Calculated lattice parameter a and Young's modulus of crystals of space group Fm-3m that contain oxygen

For each of 12 crystals of space group Fm-3m that contain oxygen, we calculated the lattice parameter a and Young's modulus with PBE, using CP2K, and the results are collected in the table below. It should be kept in mind that these calculations cannot show whether each crystal can be made. Some exist only on paper.

| crystal | a (Å) | Young's modulus (GPa) |
|---|---|---|
| SrCaTi2O6 | 7.841 | 267.6 |
| K2TaSbO6 | 8.073 | 273.7 |
| Sr2ZrTiO6 | 8.131 | 239.5 |
| Ba2TiTaO6 | 8.172 | 249.4 |
| SrCaSn2O6 | 8.207 | 205.5 |
| Ba2TiSnO6 | 8.257 | 231.1 |
| K2NbBiO6 | 8.298 | 199.4 |
| BaSrHf2O6 | 8.324 | 255.1 |
| BaSrZr2O6 | 8.439 | 225.7 |
| Ba2HfPbO6 | 8.560 | 199.8 |
| Ca6SnPbO2 | 9.780 | 102.0 |
| Ca6Ge2SO | 10.055 | 78.0 |

At one end of the range is Ca6Ge2SO, whose lattice parameter a is largest in the table at 10.055 Å, and at the other end is SrCaTi2O6, whose lattice parameter a is smallest, at 7.841 Å. If you sort the table by Young's modulus, you will find that a higher Young's modulus generally means a smaller lattice parameter a. Look at BaSrHf2O6 and SrCaSn2O6 to see that the rule is not strict: BaSrHf2O6 has a higher Young's modulus (255.1 GPa against 205.5 GPa), but a larger lattice parameter a (8.324 Å against 8.207 Å). Taking the mean lattice parameter a of the 4 crystals that contain calcium gives 8.971 Å, and the same mean for all the others gives 8.282 Å.